**Poisson's ratio, volume per atom and effective electron mass of crystals of two elements**

This page lists the Poisson's ratio, volume per atom and effective electron mass of 10 crystals of two elements. I calculated all values with r2SCAN in GPAW 26.7.0.

| crystal | structure | Poisson's ratio | volume per atom (Å³) | electron mass (mₑ) |
|---|---|---|---|---|
| Cu2S | Pn-3m | 0.49 | 19.7 | 0.23 |
| CsF | rock salt | 0.32 | 27.4 | 0.42 |
| BaS | rock salt | 0.25 | 33.4 | 0.43 |
| GaP | zinc blende | 0.24 | 20.6 | 0.30 |
| GaAs | zinc blende | 0.24 | 22.9 | 0.05 |
| Na3Sb | P6_3/mmc | 0.23 | 29.1 | 0.12 |
| LiI | rock salt | 0.23 | 27.4 | 0.54 |
| CaSe | rock salt | 0.22 | 26.2 | 0.40 |
| SnC | P6_3mc | 0.22 | 16.0 | 0.10 |
| Si3Ge | P3m1 | 0.21 | 20.8 | 0.28 |

Between effective electron mass and Poisson's ratio there is no clear pattern in this table. Poisson's ratio ranges from 0.21 for Si3Ge up to 0.49 for Cu2S.